### Crystals of space group Pmm2: shear modulus, effective electron mass and mean nearest-neighbour distance

The shear modulus, effective electron mass and mean nearest-neighbour distance below were calculated for 7 crystals of space group Pmm2 with PBEsol, using VASP.

| crystal | shear modulus (GPa) | electron mass (mₑ) | mean nearest-neighbour distance (Å) |
|---|---|---|---|
| Cd4Te3Se | 14 | 0.049 | 2.728 |
| MgZnCd2Te4 | 15 | 0.094 | 2.715 |
| Mg2Cd4Te5Se | 13 | 0.102 | 2.760 |
| MgZn5Se6 | 26 | 0.107 | 2.451 |
| YScIn2N4 | 100 | 0.224 | 2.294 |
| YSc2InN4 | 124 | 0.255 | 2.260 |
| Si3SnC4 | 151 | 0.290 | 1.917 |

Of all entries, Si3SnC4 has the highest shear modulus (151 GPa) and Mg2Cd4Te5Se the lowest (13 GPa). Each crystal's rank in shear modulus, counted from the top, equals its rank in mean nearest-neighbour distance counted from the bottom. Averaged over the 3 crystals that contain tellurium, the shear modulus is 14 GPa. Over the remaining crystals it is 100 GPa.

Some of these crystals exist only on paper, and calculations like these do not show which can be made.